**Table of maximum atomic spin moments, crystals of space group P6/mmm**

This table covers 7 crystals of space group P6/mmm. The columns give maximum atomic spin moments, calculated with PBE in SIESTA. Before these calculations, the structures had been relaxed with PBEsol. The column for mean atomic mass is not a result of the calculations. It is taken from the formula.

```
crystal   max. spin moment of an atom (μB)  mean atomic mass (u)
LaCo5                                  1.4                 72.26
YCo5                                   1.5                 63.93
NaRu3Si2                               0.5                 63.73
YFe5                                   2.0                 61.36
GaFe2                                  2.1                 60.47
Y3Ni13B2                               0.2                 58.41
AlFe2                                  2.0                 46.22
```

GaFe2 has the largest maximum atomic spin moment in the table, 2.1 μB. The smallest maximum atomic spin moment belongs to Y3Ni13B2, with 0.2 μB. In this table, the maximum atomic spin moment does not follow the mean atomic mass in any clear way. 3 crystals contain iron. Their mean maximum atomic spin moment is 2.0 μB. For the others it is 0.9 μB. YCo5 and NaRu3Si2 have nearly the same mean atomic mass, 63.93 u and 63.73 u. Their maximum atomic spin moment differs clearly: 1.5 μB against 0.5 μB.